**Computed gap between filled and empty levels and maximum atomic spin moment, point defects in crystals that contain chlorine**

This table holds the gap between filled and empty levels and maximum atomic spin moment of 13 point defects in crystals that contain chlorine, calculated with HSE06@PBE in GPAW. Before these calculations I had relaxed all crystal structures with PBE.

| crystal | crystal structure | defect | gap between filled and empty levels (eV) | max. spin moment of an atom (μB) |
|---|---|---|---|---|
| K2NaCl3 | P-3m1 | H interstitial, cell of 25 atoms | 3.606 | 0.236 |
| MgCl2 | P4_2/mnm | Te-doped, −1% biaxial strain in the (001) plane, cell of 24 atoms | 1.893 | 0.373 |
| Li4Br3Cl | Pm-3m | S-doped, cell of 32 atoms | 1.737 | 0.396 |
| CaClF | Pmmn | 12.5% Se, +1.2% biaxial strain in the (100) plane | 1.653 | 0.346 |
| KLaCl4 | R-3m | Cl vacancy (10-fold site), cell of 23 atoms | 1.415 | 0.104 |
| Na2HCl | C2/m | S-doped, +0.5% biaxial strain in the (10-10) plane, cell of 36 atoms | 1.403 | 0.401 |
| Na6BrCl5 | Cmmm | Pb-doped, cell of 24 atoms | 1.376 | 0.211 |
| Li2BrCl | P4/mmm | Li interstitial, cell of 33 atoms | 1.302 | 0.058 |
| LiSnCl3 | R3c | Mg-doped, cell of 30 atoms | 1.291 | 0.245 |
| Cs2SnCl6 | Fm-3m | Cl vacancy, cell of 35 atoms | 0.944 | 0.205 |
| KAuCl4 | P2_1/c | Zn-doped, cell of 24 atoms | 0.809 | 0.096 |
| CsTlICl | P4mm | 25% Se | 0.741 | 0.201 |
| NaLiBrCl | R3m | Br vacancy, cell of 27 atoms | 0.724 | 0.022 |

Sorting by gap between filled and empty levels roughly sorts by maximum atomic spin moment too, since larger gaps between filled and empty levels tend to come with larger maximum atomic spin moments. I note the H interstitial in K2NaCl3 against S-doped Na2HCl as an exception: the gap between filled and empty levels is 3.606 eV vs. 1.403 eV, so the gap between filled and empty levels of the H interstitial in K2NaCl3 is larger, while its maximum atomic spin moment, 0.236 μB, is smaller than the 0.401 μB I get for S-doped Na2HCl. Likewise, the Cl vacancy in KLaCl4 does not follow the trend when set against Mg-doped LiSnCl3: with 1.415 eV its gap between filled and empty levels is larger than the 1.291 eV of Mg-doped LiSnCl3, and still its maximum atomic spin moment is smaller (0.104 μB vs. 0.245 μB). For S-doped Na2HCl I get a gap between filled and empty levels of 1.403 eV and for Pb-doped Na6BrCl5 one of 1.376 eV, so nearly the same. Their maximum atomic spin moments, 0.401 μB and 0.211 μB, are clearly apart.